Using VASP with PBE, we computed the volume per atom and lattice parameter c for a set of 14 crystals of space group P4/mcc that contain phosphorus, listed in the table that follows. The column with the mean atomic mass needs no calculation, since it follows from the chemical formula.

```json
[
  {"crystal": "Mn4CoP", "volume per atom (Å³)": 10.85, "mean atomic mass (u)": 52, "c (Å)": 4.552},
  {"crystal": "V4CoP", "volume per atom (Å³)": 12.70, "mean atomic mass (u)": 49, "c (Å)": 4.712},
  {"crystal": "Ta4NiP", "volume per atom (Å³)": 15.66, "mean atomic mass (u)": 136, "c (Å)": 4.958},
  {"crystal": "Ta4CoP", "volume per atom (Å³)": 15.69, "mean atomic mass (u)": 136, "c (Å)": 4.981},
  {"crystal": "Nb4NiP", "volume per atom (Å³)": 15.86, "mean atomic mass (u)": 77, "c (Å)": 5.011},
  {"crystal": "Nb4CoP", "volume per atom (Å³)": 15.85, "mean atomic mass (u)": 77, "c (Å)": 5.037},
  {"crystal": "Ta4FeP", "volume per atom (Å³)": 15.82, "mean atomic mass (u)": 135, "c (Å)": 5.085},
  {"crystal": "Nb4FeP", "volume per atom (Å³)": 15.96, "mean atomic mass (u)": 76, "c (Å)": 5.115},
  {"crystal": "Hf4NiP", "volume per atom (Å³)": 17.92, "mean atomic mass (u)": 134, "c (Å)": 5.226},
  {"crystal": "Zr4NiP", "volume per atom (Å³)": 18.57, "mean atomic mass (u)": 76, "c (Å)": 5.306},
  {"crystal": "Zr4CoP", "volume per atom (Å³)": 18.57, "mean atomic mass (u)": 76, "c (Å)": 5.416},
  {"crystal": "Zr4MnP", "volume per atom (Å³)": 18.99, "mean atomic mass (u)": 75, "c (Å)": 5.481},
  {"crystal": "Sc4CoP", "volume per atom (Å³)": 18.99, "mean atomic mass (u)": 45, "c (Å)": 5.614},
  {"crystal": "Tb4CoP", "volume per atom (Å³)": 24.06, "mean atomic mass (u)": 121, "c (Å)": 6.288}
]
```

Sorting the table by lattice parameter c shows that the volume per atom mostly increases along with it, in the sense that a larger lattice parameter c tends to go with a larger volume per atom. Compare Ta4FeP with Nb4NiP: the lattice parameter c is larger for Ta4FeP (5.085 Å against 5.011 Å), while the volume per atom is smaller (15.82 Å³ against 15.86 Å³).

At the top of the range, the lattice parameter c of Tb4CoP is largest, at 6.288 Å. At the bottom sits Mn4CoP, with 4.552 Å. Replacing one element by heavier members of its group gives V4CoP 4.712 Å, Nb4CoP 5.037 Å, Ta4CoP 4.981 Å, with the lattice parameter c moving up and down rather than one way.